## Results for crystals that contain niobium: heat capacity at 300 K, volume per atom and density

In this round I calculated heat capacity at 300 K, volume per atom and density for 12 crystals that contain niobium using VASP with PBEsol, and I list the values here. Unlike the other columns, the mean atomic mass needs no calculation beyond the formula.

```
crystal              mean atomic mass (u)  isobaric heat capacity at 300 K (J/(K·mol of atoms))  volume per atom (Å³)  density (g/cm³)
NbAl (Cmmm)                            60                                                 23.04                16.387              6.1
HfNb3B8 (P6/mmm)                       45                                                 16.38                 9.241              8.1
TaNbIr6 (Fm-3m)                       178                                                 24.32                14.646             20.2
NbAs2 (C2/m)                           81                                                 23.24                17.719              7.6
TaNb3Ru4Sb4 (P-43m)                   113                                                 23.51                19.125              9.8
NbAlO4 (C2/c)                          31                                                 17.62                 9.389              5.4
TaNbAl6 (Cmmm)                         54                                                 22.21                15.621              5.8
NbV3 (Fm-3m)                           61                                                 24.81                14.128              7.2
HfTaNbC3 (I4mm)                        81                                                 18.91                11.346             11.9
Nb6SnPb (Pm-3)                        110                                                 24.97                18.397             10.0
Nb2AsP3 (Cm)                           59                                                 21.91                16.165              6.1
NbAs (I4_1md)                          84                                                 22.97                17.149              8.1
```

I see a general tendency for a higher mean atomic mass to go with a higher heat capacity at 300 K. The trend fails for NbAs and NbV3. NbAs leads in mean atomic mass, 84 u to 61 u, and yet its heat capacity at 300 K of 22.97 J/(K·mol of atoms) is lower than the 24.81 J/(K·mol of atoms) of NbV3.

I see a further case with HfTaNbC3 and NbAl: HfTaNbC3 has the higher mean atomic mass (81 u, compared with 60 u for NbAl), but its heat capacity at 300 K is lower, at 18.91 J/(K·mol of atoms) against 23.04 J/(K·mol of atoms). Among these results, HfNb3B8 has the lowest heat capacity at 300 K (16.38 J/(K·mol of atoms)) and Nb6SnPb the highest heat capacity at 300 K (24.97 J/(K·mol of atoms)).